**Point defects in crystals that contain phosphorus: distance to the site's neighbours and change in volume per atom**

The table lists the distance to the site's neighbours and change in volume per atom of 9 point defects in crystals that contain phosphorus. All values were calculated with PBE in VASP 6.6.1.

| crystal | crystal structure | defect | mean distance to neighbours (Å) | change in volume (%) |
|---|---|---|---|---|
| In5As2P3 | Imm2 | 20% Zn | 2.47 | -4.912 |
| Ga5AsP2N2 | R3m | 20% Mg | 2.03 | -0.365 |
| GaP | I-4m2 | Zn-doped, +1.2% biaxial strain in the (001) plane, cell of 32 atoms | 2.38 | -0.216 |
| GaInSbP | Pmm2 | 12.5% Hf | 2.67 | 0.353 |
| LiHgP | R3m | In-doped, +3% biaxial strain in the (111) plane, cell of 24 atoms | 2.67 | 0.522 |
| AlGa3Sb3P | Cm | 8.33% Ge | 2.67 | 0.570 |
| AlInSbP | Pmm2 | Pb-doped, cell of 32 atoms | 2.85 | 1.311 |
| Ga2In3As2P3 | Cm | S-doped, cell of 30 atoms | 2.62 | 1.346 |
| MgCuP | Pnma | 25% Se | 2.81 | 6.179 |

- There is a trend. A larger distance to the site's neighbours tends to go with a larger change in volume per atom.
- The trend fails for GaInSbP with 12.5% Hf and S-doped Ga2In3As2P3. Their distance to the site's neighbours values are 2.67 Å and 2.62 Å. Their change in volume per atom values are 0.353 % and 1.346 %. The change in volume per atom of GaInSbP with 12.5% Hf is smaller, although its distance to the site's neighbours is larger.
- 3 crystals in the table contain arsenic. Their mean change in volume per atom is -1.310 %. The other crystals have a mean change in volume per atom of 1.453 %.
- MgCuP with 25% Se has the largest change in volume per atom in the table, 6.179 %. The smallest change in volume per atom belongs to In5As2P3 with 20% Zn, with -4.912 %.